The volume per atom, net spin moment per atom and density shown for these 9 crystals of space group P-4m2 that contain gold are calculated values, obtained with PBEsol in VASP.

| crystal | volume per atom (Å³) | net moment per atom (μB) | density (g/cm³) |
|---|---|---|---|
| Mn2Co3Au3 | 13.528 | 1.5 | 13.5 |
| Mn2Au3Rh3 | 14.693 | 1.0 | 14.3 |
| Mn2Au3Ir3 | 14.845 | 0.9 | 17.9 |
| Mn2AgAuAs2 | 16.648 | 1.2 | 9.4 |
| Gd2AuAs4 | 21.389 | 2.0 | 9.0 |
| Gd2AuSb4 | 25.852 | 2.0 | 9.2 |
| Gd2AuSn4 | 25.497 | 2.0 | 9.2 |
| Mn2Ni3Au3 | 13.562 | 1.1 | 13.4 |
| Gd2AuBi4 | 28.037 | 2.0 | 11.4 |

Sorting the table by net spin moment per atom reveals a broad trend: crystals with a larger net spin moment per atom mostly have a larger volume per atom too. One pair that goes against it is Mn2Co3Au3 and Mn2Au3Ir3. Although Mn2Co3Au3 has the larger net spin moment per atom, 1.5 μB compared with 0.9 μB, its volume per atom of 13.528 Å³ is smaller than the 14.845 Å³ of Mn2Au3Ir3.